This table collects calculated transverse speed of sound, Poisson's ratio and mean nearest-neighbour distance for 7 crystals that contain hafnium. The calculations used r2SCAN and were carried out in the unnamed code.

```
crystal     structure  transverse speed of sound (km/s)  Poisson's ratio  mean nearest-neighbour distance (Å)
ZrHfAsC        P4/mmm                             3.499            0.230                                2.547
ZrHfS4          I-4m2                             2.727            0.256                                2.527
Zr5HfAl2N2       Amm2                             3.788            0.228                                2.390
Hf4C3N          Pm-3m                             3.987            0.184                                2.306
Hf2TiC3         P-3m1                             4.264            0.195                                2.261
ZrHfBe10       P6/mmm                             5.074            0.139                                2.237
HfGeO4           Cmmm                             3.933            0.279                                1.931
```

ZrHfAsC shows the largest mean nearest-neighbour distance in the table (2.547 Å). The smallest mean nearest-neighbour distance belongs to HfGeO4 (1.931 Å). In general, a larger mean nearest-neighbour distance goes with a lower transverse speed of sound in this table. The tendency does not hold for Hf2TiC3 and HfGeO4. Although Hf2TiC3 has a larger mean nearest-neighbour distance (2.261 Å against 1.931 Å), its transverse speed of sound is higher (4.264 km/s against 3.933 km/s).